Table 1 lists the density of states near the Fermi level, formation energy and mean nearest-neighbour distance of 6 crystals of space group P4/nmm that contain germanium, calculated at the PBE level with SIESTA.

| crystal | DOS within 0.2 eV of the Fermi level (states/eV per atom) | formation energy (eV/atom) | mean nearest-neighbour distance (Å) |
|---|---|---|---|
| HfNiGe | 0.45 | -0.666 | 2.573 |
| TiNiGe | 0.49 | -0.605 | 2.513 |
| NiPdGe | 0.18 | -0.421 | 2.433 |
| MoSiGe | 0.15 | -0.293 | 2.617 |
| WSiGe | 0.20 | -0.109 | 2.620 |
| NiWGe | 0.40 | 0.081 | 2.441 |

Among the crystals listed, the largest mean nearest-neighbour distance is found for WSiGe, at 2.620 Å, while NiPdGe has the smallest, at 2.433 Å. In the present data, mean nearest-neighbour distance and density of states near the Fermi level vary largely independently of each other.